Calculated elastic constant C13, Young's modulus and density for crystals of space group R3m

We calculate the elastic constant C13, Young's modulus and density of 12 crystals of space group R3m with MACE-MPA-0, running MACE, and collect the results in this table.

| crystal | C13 (GPa) | Young's modulus (GPa) | density (g/cm³) |
|---|---|---|---|
| Ta2Co9W | 146 | 295.94 | 12.4 |
| Ga2Cd3O6 | 94 | 56.90 | 6.3 |
| Al2Cd3O6 | 92 | 55.99 | 5.7 |
| AlNi2AuSb2 | 80 | 83.05 | 8.8 |
| Y2Pt2SbAs | 76 | 88.86 | 9.2 |
| Al2PN | 67 | 137.82 | 2.7 |
| ZnIrAs2 | 55 | 21.01 | 7.6 |
| Ga4SiPb | 39 | 18.01 | 6.5 |
| ZrGe5Sn4 | 38 | 24.50 | 5.3 |
| Mg2Zn2Te3Se | 25 | 43.85 | 4.3 |
| Ge4Te3Se | 22 | 38.05 | 5.7 |
| GaAuSe2 | 11 | 22.44 | 6.4 |

GaAuSe2 shows the lowest elastic constant C13 (11 GPa), while Ta2Co9W shows the highest (146 GPa). As a rule, though not without exceptions, the Young's modulus is higher where the elastic constant C13 is higher. Compare Ga2Cd3O6 with Al2PN: Ga2Cd3O6 has a higher elastic constant C13 (94 GPa against 67 GPa), and still its Young's modulus is lower (56.90 GPa against 137.82 GPa). Averaged over the 3 crystals that contain selenium, the elastic constant C13 comes to 19 GPa. The other crystals give a mean of 76 GPa. These calculations do not show whether all of these crystals can be made, and some exist only on paper.